Listed below are 10 crystals of two elements together with their densities, as calculated with PBEsol in the unnamed code. Unlike the other columns, the mean atomic mass is not calculated but read off from the formula.

| crystal | density (g/cm³) | mean atomic mass (u) |
|---|---|---|
| NaAg (Fd-3m) | 5.3 | 65.4 |
| SrO (P6_3mc) | 4.4 | 51.8 |
| Ga2Pt (Fm-3m) | 10.7 | 111.5 |
| Al2O3 (R-3c) | 4.0 | 20.4 |
| CaF2 (Pnma) | 3.5 | 26.0 |
| Cu2Au (Cmcm) | 13.5 | 108.0 |
| HfO2 (Pbca) | 10.6 | 70.2 |
| CrBr2 (C2/m) | 4.3 | 70.6 |
| SrSi2 (P4_132) | 3.5 | 47.9 |
| TiS (WC type) | 4.6 | 40.0 |

Crystals with a higher density mostly show a higher mean atomic mass too, even if a few do not follow this pattern. The tendency breaks down for NaAg and CrBr2: NaAg has the higher density of the two (5.3 g/cm³ against 4.3 g/cm³), yet its mean atomic mass (65.4 u) is lower than that of CrBr2 (70.6 u). The volume per atom explains the result. It is 27.4 Å³ for CrBr2 and 20.4 Å³ for NaAg, and this difference more than makes up for the heavier atoms of CrBr2, so CrBr2 has the lower density. Although Ga2Pt and HfO2 share nearly the same density (10.7 g/cm³ versus 10.6 g/cm³), they differ clearly in mean atomic mass, at 111.5 u and 70.2 u.